### Calculated band gap, effective electron mass and effective hole mass of crystals that contain sulfur

Given below are band gap, effective electron mass and effective hole mass of 11 crystals that contain sulfur, as calculated with r2SCAN+D4 using the unnamed code. A separate r2SCAN relaxation preceded these calculations.

```
crystal        structure  band gap (eV)  electron mass (mₑ)  hole mass (mₑ)
CuAg2SeC3S2N3         Cm           2.25                0.54            0.72
CuAg2Se2C3SN3         Cm           2.16                0.53            0.67
Li2In2SeS3            C2           2.50                0.30            0.62
Mg5HgSe2S4            Cm           2.07                0.26            0.62
Mg4ZnHgSe2S4          Cm           2.02                0.24            0.62
AlGaAg2S4            I-4           2.04                0.22            0.76
Mg3Zn2HgSe2S4         Cm           1.79                0.21            0.54
MgZn4HgSe2S4          Cm           1.54                0.17            0.49
AlGaAu2S4            I-4           0.84                0.14            0.47
Cd2SeS               R3m           1.18                0.12            0.31
GaInS3              C2/m           0.71                0.12            0.32
```

The mean effective electron mass is 0.43 mₑ for the 3 crystals that contain silver and 0.20 mₑ for all others. A larger band gap mostly goes with a larger effective electron mass here. The trend is not followed by Li2In2SeS3 and CuAg2SeC3S2N3. The band gap of Li2In2SeS3 is larger (2.50 eV, against 2.25 eV for CuAg2SeC3S2N3), while the effective electron mass of Li2In2SeS3, at 0.30 mₑ, is smaller than the 0.54 mₑ of CuAg2SeC3S2N3.